### A table of degree of spin polarisation near the Fermi level and maximum atomic spin moment for crystals that contain aluminium

Below you will find 6 crystals that contain aluminium, together with their degree of spin polarisation near the Fermi level and maximum atomic spin moment. These numbers were calculated using CP2K 2026.2 and LDA. The crystal structures used here had already been relaxed with r2SCAN, which is a different method. The mean atomic mass in the table is not a result of the calculations. It follows directly from the chemical formula.

| crystal | mean atomic mass (u) | degree of spin polarisation (%) | max. spin moment of an atom (μB) |
|---|---|---|---|
| Mn3AlC (Pm-3m) | 40.76 | 32 | 2.41 |
| Al3Fe4 (I4/mmm) | 43.48 | 10 | 2.37 |
| AlFe3C (Pm-3m) | 41.31 | 51 | 1.23 |
| TiAlO3 (R3c) | 24.57 | 98 | 1.03 |
| TiAlAg2 (P4/mmm) | 72.65 | 4 | 0.66 |
| AlCo (Pnma) | 42.96 | 22 | 0.31 |

The mean atomic mass and the degree of spin polarisation near the Fermi level tend to move in opposite directions in this table, although not without exception. Not every pair follows this. The degree of spin polarisation near the Fermi level of AlFe3C (51 %) is higher than that of Mn3AlC (32 %), even though AlFe3C has a higher mean atomic mass, 41.31 u against 40.76 u. Of the crystals in the table, TiAlO3 has the highest degree of spin polarisation near the Fermi level, at 98 %, and TiAlAg2 has the lowest, at 4 %.